## Reading a table of crystals that contain zirconium: mean nearest-neighbour distance, density of states near the Fermi level and formation energy

We begin with a table of 18 crystals that contain zirconium, giving the mean nearest-neighbour distance, density of states near the Fermi level and formation energy of each as calculated with r2SCAN in the program VASP.

| crystal | mean nearest-neighbour distance (Å) | DOS within 0.2 eV of the Fermi level (states/eV per atom) | formation energy (eV/atom) |
|---|---|---|---|
| ZrNb2 (cubic Laves) | 2.933 | 1.9 | 0.0500 |
| ZrCo2 (cubic Laves) | 2.557 | 1.2 | −0.1593 |
| Zr2Ni (I4/mcm) | 2.707 | 0.9 | −0.3178 |
| ZrMoCN (P3m1) | 2.230 | 0.7 | −0.5463 |
| ZrSiSnC (Pmm2) | 2.183 | 0.6 | 0.3110 |
| Zr2InSi (P6_3/mmc) | 2.745 | 0.5 | −0.5030 |
| ZrTaSi2 (P4/mmm) | 2.617 | 0.5 | −0.3766 |
| ZrTe (NiAs type) | 2.931 | 0.4 | −0.9607 |
| Zr2Mo2C3N (R-3m) | 2.229 | 0.4 | −0.5667 |
| Zr2SiGe (Immm) | 2.732 | 0.4 | −0.6032 |
| ZrPtRuSi2 (I-4m2) | 2.481 | 0.3 | −0.9252 |
| ZrHfRuN3 (P3m1) | 2.200 | 0.3 | −1.2578 |
| SrZrVPbO6 (F-43m) | 2.121 | 0.3 | −2.8659 |
| ZrNbC2 (P4/mmm) | 2.290 | 0.3 | −0.8782 |
| ZrNbPb2O6 (P4mm) | 2.089 | 0.3 | −2.4647 |
| ZrHf2TiSi4 (Pm) | 2.555 | 0.2 | −0.8560 |
| ZrRuPb2O6 (P4/mmm) | 2.169 | 0.2 | −1.9147 |
| ZrHf3PC3 (Pmmm) | 2.344 | 0.2 | −1.0959 |

The highest formation energy in the table belongs to ZrSiSnC, at 0.3110 eV/atom, and the lowest to SrZrVPbO6, at −2.8659 eV/atom. As a general tendency, where the formation energy is higher, the density of states near the Fermi level is higher too. Compare ZrHf2TiSi4 with ZrHfRuN3. The formation energy of ZrHf2TiSi4 is higher (−0.8560 eV/atom against −1.2578 eV/atom), while its density of states near the Fermi level is lower (0.2 states/eV per atom against 0.3 states/eV per atom). Comparing ZrHf3PC3 with SrZrVPbO6 gives another exception. Although ZrHf3PC3 has the higher formation energy, at −1.0959 eV/atom against −2.8659 eV/atom, its density of states near the Fermi level of 0.2 states/eV per atom is lower than the 0.3 states/eV per atom found for SrZrVPbO6. Splitting the table, the mean formation energy is −2.4151 eV/atom for the 3 crystals that contain lead and −0.5790 eV/atom for the remaining ones.